The table below lists the surface energy and mean nearest-neighbour distance of 7 films with (11-20) faces, all calculated with MEAM in LAMMPS 22 Jul 2025.

```
crystal      crystal structure   film  surface energy (J/m²)  mean nearest-neighbour distance (Å)
CoPd(11-20)            WC type  4.0 Å                    2.0                                2.513
Rh(11-20)                  hcp  5.5 Å                    2.9                                2.660
NiPt(11-20)               R-3m  6.7 Å                    2.1                                2.529
NiCu(11-20)            WC type  4.9 Å                    1.6                                2.417
Si3C(11-20)               P3m1  8.5 Å                    1.8                                2.072
AlN(11-20)            wurtzite  7.8 Å                    1.8                                1.876
CuPt(11-20)               R-3m  5.4 Å                    2.0                                2.517
```

By and large, the larger the mean nearest-neighbour distance, the higher the surface energy. The tendency has exceptions, among them NiCu(11-20) and AlN(11-20). Although the mean nearest-neighbour distance of NiCu(11-20) is larger, at 2.417 Å against 1.876 Å, its surface energy is lower: 1.6 J/m² against 1.8 J/m². Looking at mean nearest-neighbour distance alone, Rh(11-20) leads with 2.660 Å, and AlN(11-20) trails with 1.876 Å.